We computed bulk modulus, density and volume per atom with PBEsol in VASP 6.6.1 for 6 crystals that contain ytterbium, and the table gives the results.

```
crystal,structure,bulk modulus (GPa),density (g/cm³),volume per atom (Å³)
CaYb,Pmmn,16.68,4.5,38.91
YbMg2Sb2,P-3m1,44.59,5.6,27.44
YbAl2Sb2,P-3m1,52.87,6.3,24.86
YbNiSb,half-Heusler,80.65,9.6,20.46
Yb3SnO,Pm-3m,71.54,10.7,20.22
YbYAl2O6,P-3m1,190.59,6.0,11.43
```

As a rule, crystals with a higher density here have a smaller volume per atom, though not every pair follows it. The tendency does not hold for YbNiSb compared with YbYAl2O6. Although the density of YbNiSb is higher, at 9.6 g/cm³ against 6.0 g/cm³, its volume per atom of 20.46 Å³ is larger than the 11.43 Å³ of YbYAl2O6. Why is YbNiSb denser than YbYAl2O6 when its volume per atom is larger? Its atoms are heavier on average (117.8 u against 41.2 u), and that explains it. The density runs from 4.5 g/cm³ for CaYb up to 10.7 g/cm³ for Yb3SnO.